This table collects calculated change in volume per atom and substitution energy for 15 gallium-doped crystals. The calculations used PBEsol and were carried out in GPAW.

| crystal | crystal structure | defect | change in volume (%) | substitution energy (eV) |
|---|---|---|---|---|
| Ge5C | I-4m2 | Ga-doped, cell of 30 atoms | 3.627 | −3.049 |
| Li | hcp | Ga-doped, cell of 72 atoms | −1.627 | −0.719 |
| Cu2ZnSnS4 | I-42m | Ga-doped, cell of 32 atoms | −1.534 | −0.690 |
| Si2GeC | Pmm2 | Ga-doped, cell of 32 atoms | −0.739 | −0.311 |
| Si9GeC2 | Pm | Ga-doped, cell of 24 atoms | 0.856 | −0.148 |
| HfAl3 | I4/mmm | Ga-doped, cell of 32 atoms | −0.028 | −0.107 |
| CsGeBr3 | R3m | Ga-doped, cell of 35 atoms | −1.446 | −0.018 |
| SrAlSi | P-6m2 | Ga-doped, cell of 24 atoms | 1.067 | 0.050 |
| CdSnAs2 | I-42d | Ga-doped, cell of 32 atoms | −1.479 | 0.084 |
| Si4Ge3C | R3m | Ga-doped, +3% biaxial strain in the (111) plane, cell of 32 atoms | 0.506 | 0.169 |
| SiGe | Cm | Ga-doped, cell of 32 atoms | 0.499 | 0.375 |
| Si5Ge | C2/m | Ga-doped, cell of 36 atoms | 0.022 | 0.483 |
| Si3Ge | C2/m | Ga-doped, cell of 32 atoms | 0.121 | 0.603 |
| VAlC2 | R3m | Ga-doped, cell of 28 atoms | 0.460 | 1.047 |
| SiC | zinc blende | Ga-doped, cell of 54 atoms | 0.825 | 2.755 |

Of the crystals in the table, Ga-doped SiC has the highest substitution energy, at 2.755 eV, and Ga-doped Ge5C has the lowest substitution energy, at −3.049 eV. The data give no clear connection between substitution energy and change in volume per atom.

The defects are neutral, and their energies are for atoms exchanged with the pure elements.